The values below were calculated, not measured. They cover volume per atom and maximum zone-centre phonon frequency without LO shift for 14 crystals that contain aluminium and were obtained with MACE-MPA-0 in MACE.

```
crystal         structure  volume per atom (Å³)  max. phonon at Γ, no LO shift (cm⁻¹)
LaAl6               Pm-3m                 31.38                                466.42
Al2GaIn2As5            Cm                 25.75                                334.10
Al2Ga3InSb3N3        P31m                 20.15                                615.59
AlGaS3                 Cm                 19.58                                439.39
AlWS4                Cmmm                 19.21                                403.17
Ta3Nb3Al4            Amm2                 17.10                                438.65
Ti3Al          Cu3Au type                 16.63                                223.99
Zr4AlC3          P6_3/mmc                 15.27                                623.13
TiAl4W               Amm2                 15.26                                341.83
Lu2NbAlO7              Cm                 14.39                                889.46
Ti8Al2C3N3          P-3m1                 11.72                                662.28
HfTiAl4C5             R3m                 11.54                                719.75
Mg2TaAlO6           Fm-3m                 11.13                                928.80
ScTi2AlO6          P4/mmm                 11.01                                881.28
```

In most pairs of crystals, the one with the higher maximum zone-centre phonon frequency without LO shift had the smaller volume per atom. LaAl6 and Ti3Al did not fit the tendency. LaAl6 had the higher maximum zone-centre phonon frequency without LO shift, 466.42 cm⁻¹ against 223.99 cm⁻¹, and still the larger volume per atom, 31.38 Å³ against 16.63 Å³. Al2Ga3InSb3N3 and TiAl4W were a further exception: Al2Ga3InSb3N3 had the higher maximum zone-centre phonon frequency without LO shift (615.59 cm⁻¹ against 341.83 cm⁻¹), yet its volume per atom was larger than that of TiAl4W (20.15 Å³ against 15.26 Å³). Of the crystals listed, Mg2TaAlO6 had the highest maximum zone-centre phonon frequency without LO shift, 928.80 cm⁻¹, and Ti3Al the lowest maximum zone-centre phonon frequency without LO shift, 223.99 cm⁻¹. Averaged over the 3 crystals that contain oxygen, the maximum zone-centre phonon frequency without LO shift was 899.85 cm⁻¹. For the rest it was 478.94 cm⁻¹.